Films that contain cobalt: work function, surface energy, mean nearest-neighbour distance and maximum atomic spin moment

Below are the calculated work function, surface energy, mean nearest-neighbour distance and maximum atomic spin moment of 9 films that contain cobalt. All values were obtained with PBEsol in VASP.

```
crystal,crystal structure,film,work function (eV),surface energy (J/m²),mean nearest-neighbour distance (Å),max. spin moment of an atom (μB)
CoPd(11-20),R-3m,9.2 Å,4.523,2.07,2.480,2.0
VCo2Sn(110),Heusler,6.3 Å,4.547,1.77,2.468,0.6
MnCo2Sb(110),Heusler,6.3 Å,4.588,1.63,2.463,3.6
CoRh(11-20),R-3m,6.5 Å,4.558,2.64,2.459,1.9
FeCo2Pt(110),Pmmm,6.3 Å,5.197,2.19,2.453,2.9
Co5Ru(100),C2/m,12.2 Å,5.120,2.58,2.433,1.7
CoNi6(100),C2/m,14.9 Å,4.812,2.62,2.412,1.7
CoNi4(100),C2/m,3.5 Å,4.990,2.72,2.361,1.9
CoRuSi2(100),P2_1,13.7 Å,4.529,2.69,2.309,0.6
```

Where the mean nearest-neighbour distance is larger, the surface energy is usually lower. The tendency does not hold for CoPd(11-20) and MnCo2Sb(110). Although CoPd(11-20) has the larger mean nearest-neighbour distance, 2.480 Å compared with 2.463 Å, its surface energy of 2.07 J/m² is higher than the 1.63 J/m² of MnCo2Sb(110). The mean nearest-neighbour distance of MnCo2Sb(110) (2.463 Å) is close to that of CoRh(11-20) (2.459 Å), whereas the surface energy differs markedly, at 1.63 J/m² and 2.64 J/m².